**Results for crystals that contain molybdenum: minimum direct gaps**

Using VASP at the G0W0@PBE level, I obtained the minimum direct gaps of 8 crystals that contain molybdenum, as listed below. Before these calculations, I relaxed the crystal structures with PBE. Unlike the other columns, the mean atomic mass comes from the formula and not from any calculation.

| crystal | mean atomic mass (u) | minimum direct gap (eV) |
|---|---|---|
| Li2ZrMoO6 (R3) | 30 | 4.166 |
| Li2HfMoO6 (R3) | 38 | 3.996 |
| HfMoO5 (Pm) | 51 | 2.302 |
| CaMoO4 (I4_1/a) | 33 | 5.358 |
| MoGePbO6 (P312) | 52 | 2.102 |
| Sr2CaMoO6 (Fm-3m) | 41 | 3.514 |
| Li2MoSnO6 (R3) | 32 | 3.594 |
| SrHfMoO6 (F-43m) | 51 | 2.250 |

Crystals with a higher mean atomic mass mostly have a smaller minimum direct gap. The tendency does not hold for Li2HfMoO6 and Li2MoSnO6: although the mean atomic mass of Li2HfMoO6 (38 u) is higher than that of Li2MoSnO6 (32 u), the minimum direct gap of Li2HfMoO6 (3.996 eV) is larger than that of Li2MoSnO6 (3.594 eV).